Listed here are 9 crystals that contain zinc together with their density, formation energy and mean nearest-neighbour distance, which were obtained from PBEsol calculations in GPAW 26.7.0. No calculation is involved in the mean atomic mass, which follows from the composition given by the formula.

```json
[
  {"crystal": "MgZn2O3", "structure": "Imm2", "mean atomic mass (u)": 33.84, "density (g/cm³)": 4.752, "formation energy (eV/atom)": -1.85, "mean nearest-neighbour distance (Å)": 1.970},
  {"crystal": "MnZnAs", "structure": "P4/nmm", "mean atomic mass (u)": 65.08, "density (g/cm³)": 6.593, "formation energy (eV/atom)": 0.13, "mean nearest-neighbour distance (Å)": 2.503},
  {"crystal": "Na4TiZn2SnSe6S2", "structure": "Cm", "mean atomic mass (u)": 57.95, "density (g/cm³)": 3.962, "formation energy (eV/atom)": -0.84, "mean nearest-neighbour distance (Å)": 2.507},
  {"crystal": "Mg2ZnCd3S6", "structure": "P2/m", "mean atomic mass (u)": 53.63, "density (g/cm³)": 4.837, "formation energy (eV/atom)": -0.84, "mean nearest-neighbour distance (Å)": 2.606},
  {"crystal": "Sc2Zn2CdPd", "structure": "Amm2", "mean atomic mass (u)": 73.25, "density (g/cm³)": 7.003, "formation energy (eV/atom)": -0.47, "mean nearest-neighbour distance (Å)": 2.702},
  {"crystal": "Zn2Ge", "structure": "cubic Laves", "mean atomic mass (u)": 67.80, "density (g/cm³)": 7.002, "formation energy (eV/atom)": 0.17, "mean nearest-neighbour distance (Å)": 2.722},
  {"crystal": "LiZnAl", "structure": "P4mm", "mean atomic mass (u)": 33.10, "density (g/cm³)": 3.290, "formation energy (eV/atom)": 0.01, "mean nearest-neighbour distance (Å)": 2.739},
  {"crystal": "Sc2ZnSi", "structure": "P4/mmm", "mean atomic mass (u)": 45.84, "density (g/cm³)": 4.347, "formation energy (eV/atom)": -0.51, "mean nearest-neighbour distance (Å)": 2.831},
  {"crystal": "Hf3Zn2Au", "structure": "P-3m1", "mean atomic mass (u)": 143.87, "density (g/cm³)": 13.233, "formation energy (eV/atom)": -0.26, "mean nearest-neighbour distance (Å)": 2.839}
]
```

Across the table, the density ranges from 3.290 g/cm³ for LiZnAl to 13.233 g/cm³ for Hf3Zn2Au. Crystals with a higher density tend to have a higher mean atomic mass as well. This does not hold for MgZn2O3 compared with Na4TiZn2SnSe6S2. With a higher density, 4.752 g/cm³ versus 3.962 g/cm³, MgZn2O3 nonetheless has a lower mean atomic mass, 33.84 u versus 57.95 u. For Na4TiZn2SnSe6S2 the mean atomic mass is higher than for MgZn2O3, yet the density is lower. This follows from the volumes per atom, 24.290 Å³ for Na4TiZn2SnSe6S2 and 11.827 Å³ for MgZn2O3: the extra room taken up by each atom of Na4TiZn2SnSe6S2 outweighs its greater mass.